Calculated values of volume per atom and formation energy are tabulated for 16 crystals of space group Pnma that contain cobalt. The method is PBE and the program VASP.

```
crystal	volume per atom (Å³)	formation energy (eV/atom)
FeCoPd4	14.2	-0.044
Er2Mg3Co2	20.0	-0.087
NdInCoCu4	15.9	-0.142
GaCoPd4	14.7	-0.205
NdIn3Co	22.8	-0.270
SmGaCo	21.4	-0.284
NdAlCo	19.2	-0.356
SmCo2Si	15.6	-0.440
Co2Si	10.6	-0.454
ScCoSn	18.3	-0.474
TmGaCo	17.1	-0.501
HoGaCo	17.6	-0.502
CoRh2Si4	13.7	-0.623
YCoGe	17.5	-0.668
HfCoAs	14.9	-0.809
TmCoP	15.3	-1.052
```

At −0.044 eV/atom, the formation energy of FeCoPd4 is the highest in the table. That of TmCoP, −1.052 eV/atom, is the lowest. The formation energy does not follow the volume per atom in any evident way in these data. GaCoPd4 (14.7 Å³) and HfCoAs (14.9 Å³) are close in volume per atom. Their formation energies, −0.205 eV/atom and −0.809 eV/atom, are not.

As is usual for PBE, the volumes are likely to be slightly larger than measured, giving densities slightly too low.